# Tin vacancies, calculated defect formation energy, outward shift of the neighbours and maximum shift of a host atom

The table lists the defect formation energy, outward shift of the neighbours and maximum shift of a host atom of 11 tin vacancies, calculated with PBEsol in the unnamed plane-wave code.

```
crystal      crystal structure                                             defect  defect formation energy (eV)  mean outward shift of neighbours (Å)  max. shift of a host atom (Å)
Sn3PbO4                      –  Sn vacancy (site 1 of 2), sheet, cell of 31 atoms                           3.0                                   0.3                            0.4
Mg2GeSnO6                   R3                       Sn vacancy, cell of 39 atoms                          10.7                                   0.2                            0.4
Ge2SnN4                 P2_1/m                       Sn vacancy, cell of 27 atoms                           8.0                                   0.1                            0.5
SiGe3Sn2N8                 R3m         Sn vacancy (4-fold site), cell of 27 atoms                           7.9                                   0.0                            0.1
Nb3Sn                    Pm-3n                       Sn vacancy, cell of 31 atoms                           4.7                                   0.0                            0.0
In5Sn                      R32                       Sn vacancy, cell of 23 atoms                           0.4                                  -0.1                            0.1
CdCu2SnSe4               I-42m                       Sn vacancy, cell of 31 atoms                           2.9                                  -0.3                            0.3
CuAgHgSnTe4                I-4                       Sn vacancy, cell of 31 atoms                           2.2                                  -0.4                            0.4
SiGe7Sn2                    Cm        Sn vacancy (next to 4 Ge), cell of 29 atoms                           2.3                                  -0.5                            0.6
Fe3Sn                    Fm-3m                       Sn vacancy, cell of 31 atoms                           0.7                                  -0.5                            0.9
SiGe6Sn                   P3m1                       Sn vacancy, cell of 31 atoms                           1.6                                  -0.5                            0.6
```

The defect formation energy ranges from 0.4 eV for the Sn vacancy in In5Sn to 10.7 eV for the Sn vacancy in Mg2GeSnO6. In most cases, a larger outward shift of the neighbours goes with a higher defect formation energy. The tendency does not hold for the Sn vacancy in In5Sn and the Sn vacancy in SiGe7Sn2. Although the Sn vacancy in In5Sn has the larger outward shift of the neighbours, -0.1 Å compared with -0.5 Å, its defect formation energy of 0.4 eV is lower than the 2.3 eV of the Sn vacancy in SiGe7Sn2. For the 5 crystals that contain germanium, the mean defect formation energy is 6.1 eV. For the remaining crystals it is 2.3 eV. Neutral defects are assumed throughout. The reference for exchanged atoms is the pure elements.